# Distance to the site's neighbours and substitution energy of point defects in crystals that contain nickel

For 11 point defects in crystals that contain nickel, the distance to the site's neighbours and substitution energy were calculated with r2SCAN+rVV10 in the unnamed code and are given in the table.

| crystal | crystal structure | defect | mean distance to neighbours (Å) | substitution energy (eV) |
|---|---|---|---|---|
| NiSi2 | fluorite | Zr-doped, cell of 24 atoms | 2.624 | 2.998 |
| NiBr2 | – | S-doped, sheet, cell of 36 atoms | 2.286 | 1.786 |
| Al3CoNi2 | P-3m1 | Sn-doped, cell of 36 atoms | 2.549 | 1.704 |
| Al3Ni2 | P-3m1 | Cu-doped, cell of 45 atoms | 2.558 | 0.779 |
| ZrNi2Si2 | I4/mmm | Cu-doped, cell of 25 atoms | 2.297 | 0.714 |
| HfNi2Si2 | I4/mmm | As-doped, cell of 45 atoms | 2.306 | 0.583 |
| LaNi2SiSn | I4mm | Ga-doped, cell of 25 atoms | 2.539 | 0.383 |
| ThNi2 | cubic Laves | Au-doped, cell of 24 atoms | 2.636 | 0.066 |
| BaNiO2 | Cmcm | Fe-doped, cell of 32 atoms | 1.861 | -0.020 |
| LiNiCu2 | P4/mmm | Mg-doped, cell of 32 atoms | 2.548 | -0.275 |
| NiSi | P2_13 | Al-doped, cell of 32 atoms | 2.449 | -1.056 |

The largest distance to the site's neighbours in the table belongs to Au-doped ThNi2 (2.636 Å), the smallest to Fe-doped BaNiO2 (1.861 Å). Here substitution energy and distance to the site's neighbours vary without a clear connection.

All defects here are neutral. Energies are given for atom exchange with the pure elements.